This table collects the electron affinity and ionisation energy of 9 films that contain indium. Each value was calculated in SIESTA 5.4.2 with PBEsol+D3(BJ). Structural relaxation preceded these calculations and was performed with r2SCAN.

| crystal | crystal structure | film | electron affinity (eV) | ionisation energy (eV) |
|---|---|---|---|---|
| Ga2InSb3(100) | I-4m2 | 6.6 Å | 4.4 | 4.50 |
| AlIn2Sb3(100) | I-4m2 | 6.8 Å | 4.4 | 4.61 |
| Al2GaInSb2P2(010) | Cm | 8.3 Å | 3.7 | 4.65 |
| In5Sb2AsP2(11-20) | R3m | 8.7 Å | 3.8 | 4.81 |
| Al2InSb3(100) | Imm2 | 4.4 Å | 3.5 | 4.95 |
| InCdSbS(11-20) | R3m | 8.8 Å | 3.8 | 5.06 |
| In5Sb2P3(100) | Imm2 | 4.3 Å | 3.5 | 5.10 |
| AlIn2P2N(11-20) | P3m1 | 7.7 Å | 4.3 | 5.25 |
| GaInS3(11-20) | R3c | 6.4 Å | 4.8 | 5.99 |

The electron affinity and the ionisation energy show no clear relation in this table. The ionisation energy ranges from 4.50 eV for Ga2InSb3(100) to 5.99 eV for GaInS3(11-20).